# Point defects in crystals that contain silicon and their density of states near the Fermi level and maximum shift of a host atom

The table lists the density of states near the Fermi level and maximum shift of a host atom of 6 point defects in crystals that contain silicon. All values were calculated with r2SCAN in the unnamed plane-wave code.

| crystal | crystal structure | defect | DOS within 0.4 eV of the Fermi level (states/eV per atom) | max. shift of a host atom (Å) |
|---|---|---|---|---|
| Ti2NbSi2 | P4/mbm | Nb-on-Ti antisite, cell of 30 atoms | 0.44 | 0.0 |
| ZrSi2 | Cmcm | Si vacancy (next to 4 Si and 4 Zr), cell of 53 atoms | 0.21 | 0.1 |
| HfTa2Si6 | C222 | Hf vacancy, cell of 35 atoms | 0.26 | 0.2 |
| ZrTi3Si8 | Amm2 | Si vacancy (next to 6 Si, 4 Ti and 2 Zr), cell of 35 atoms | 0.29 | 0.2 |
| Si4GeC3 | Amm2 | C interstitial, cell of 49 atoms | 0.04 | 0.9 |
| Si9GeC4 | Cm | Si interstitial, cell of 43 atoms | 0.11 | 1.2 |

In general, a higher density of states near the Fermi level goes with a smaller maximum shift of a host atom, with some exceptions. Compare the Si vacancy in ZrTi3Si8 and the Si vacancy in ZrSi2. The density of states near the Fermi level is 0.29 states/eV per atom for the Si vacancy in ZrTi3Si8 and 0.21 states/eV per atom for the Si vacancy in ZrSi2. The maximum shift of a host atom of the Si vacancy in ZrTi3Si8, 0.2 Å, is nevertheless larger than that of the Si vacancy in ZrSi2, 0.1 Å. At 1.2 Å, the maximum shift of a host atom of the Si interstitial in Si9GeC4 is the largest in the set. The maximum shift of a host atom of the Nb-on-Ti antisite in Ti2NbSi2 is the smallest, at 0.0 Å.